### Results for mean nearest-neighbour distance and formation energy of crystals that contain tungsten

The mean nearest-neighbour distance and formation energy of 13 crystals that contain tungsten were calculated with PBE by means of CP2K 2026.2. The values are reported in the table below.

```
crystal      structure  mean nearest-neighbour distance (Å)  formation energy (eV/atom)
WO3               Pbcm                                1.804                      −2.243
VWO5              I4mm                                1.829                      −2.131
CrW3O12           Pmm2                                1.777                      −2.040
TiWN2             Pmm2                                2.151                      −1.108
HfWN2             P3m1                                2.006                      −0.753
Ti2WMoSe2S2       P3m1                                2.484                      −0.613
HfVWC3            P3m1                                2.164                      −0.479
HfWSi             Ima2                                2.611                      −0.441
NbVW2Si4Ge4       Pmmm                                2.646                      −0.182
Al5W            P6_322                                2.756                      −0.155
WS3          ReO3 type                                2.335                      −0.093
WMo7              P2/m                                2.744                       0.000
WMo               Cmmm                                2.746                       0.005
```

The mean nearest-neighbour distance ranges from 1.777 Å for CrW3O12 to 2.756 Å for Al5W. A tendency is seen for the mean nearest-neighbour distance to increase with the formation energy: crystals with a higher formation energy mostly show a larger mean nearest-neighbour distance. Comparison of WS3 with HfWSi shows a departure from this pattern. The formation energy of WS3 is higher (−0.093 eV/atom compared with −0.441 eV/atom), whereas its mean nearest-neighbour distance is smaller (2.335 Å compared with 2.611 Å).